For 17 crystals of two elements, we calculated the minimum direct gaps with LDA, using GPAW, and the results are collected in the table below. The crystal structures used here had been relaxed beforehand with a different method, PBE. Unlike the other columns, the mean atomic mass comes from the formula rather than from the calculations.

```
crystal  structure  minimum direct gap (eV)  mean atomic mass (u)
CO2       P4_12_12                     6.64                 14.67
CO2       P4_32_12                     6.66                 14.67
SiO2      I4_1/amd                     6.42                 20.03
SiO2         Fd-3m                     5.25                 20.03
AlN       wurtzite                     4.05                 20.49
TiO2        rutile                     1.78                 26.62
Mg3P2        Pn-3m                     1.13                 26.97
MgS         P6_3mc                     3.11                 28.18
GeO2          Pa-3                     0.55                 34.88
Si11Sn          Cm                     0.53                 35.64
Nb2O5         Pmm2                     2.06                 37.97
Si3Ge         C2/m                     0.28                 39.22
ZnS       wurtzite                     1.85                 48.72
SnF2        rutile                     2.72                 52.24
Ta2O5       I4/mmm                     1.51                 63.13
AgCl     rock salt                     2.64                 71.66
Te5Se           C2                     0.21                119.50
```

In general, the minimum direct gap is smaller where the mean atomic mass is higher, although the trend is not strict. An exception is SnF2: its mean atomic mass is higher than that of Mg3P2 (52.24 u against 26.97 u), yet its minimum direct gap is larger (2.72 eV against 1.13 eV). The comparison of AgCl with GeO2 departs from the tendency as well, since AgCl has the higher mean atomic mass, 71.66 u compared with 34.88 u, while its minimum direct gap is larger, at 2.64 eV against 0.55 eV. The 8 crystals that contain oxygen have a mean minimum direct gap of 3.86 eV, while the others average 1.84 eV.